The table below lists the formation energy, band gap and volume per atom of 15 crystals that contain aluminium, all calculated with HSE06 in VASP.

| crystal | formation energy (eV/atom) | band gap (eV) | volume per atom (Å³) |
|---|---|---|---|
| YAlO3 (cubic perovskite) | -3.40 | 4.41 | 9.9 |
| YAl2InN4 (P2/m) | -0.92 | 2.71 | 10.8 |
| Al3Ga2InN6 (P3m1) | -0.91 | 2.61 | 11.5 |
| Sr2NbAlO6 (Fm-3m) | -3.15 | 4.61 | 11.7 |
| Al6AsN5 (P31m) | -1.23 | 3.98 | 11.9 |
| Nb6AlPb (Pm-3) | -0.13 | 0.00 | 18.0 |
| Al2GaAg3S6 (P31m) | -0.70 | 2.47 | 18.5 |
| Al3CuAs2S2 (P-4m2) | -0.77 | 2.32 | 20.7 |
| Mg2AlAgS4 (Aem2) | -1.20 | 2.77 | 22.1 |
| Al3CuAs2Se2 (P-4m2) | -0.72 | 2.08 | 22.4 |
| AlAgSe2 (P-4m2) | -0.74 | 1.83 | 24.7 |
| Al2GaCd3As3Se3 (Cm) | -0.64 | 1.69 | 25.5 |
| Al3InAg4Se8 (C2) | -0.72 | 1.90 | 25.6 |
| NaAlSe2 (I-42d) | -1.19 | 3.72 | 26.4 |
| Al2Ga2Sb3P (Cmm2) | -0.30 | 0.83 | 26.7 |

- Crystals with a higher formation energy mostly have a smaller band gap, though not in every case.
- Al2GaAg3S6 doesn't fit that tendency. Its formation energy is higher than that of AlAgSe2 (-0.70 eV/atom against -0.74 eV/atom), yet its band gap is larger (2.47 eV against 1.83 eV).
- Of all the crystals listed, Sr2NbAlO6 has the largest band gap and Nb6AlPb the smallest band gap: 4.61 eV and 0.00 eV, respectively.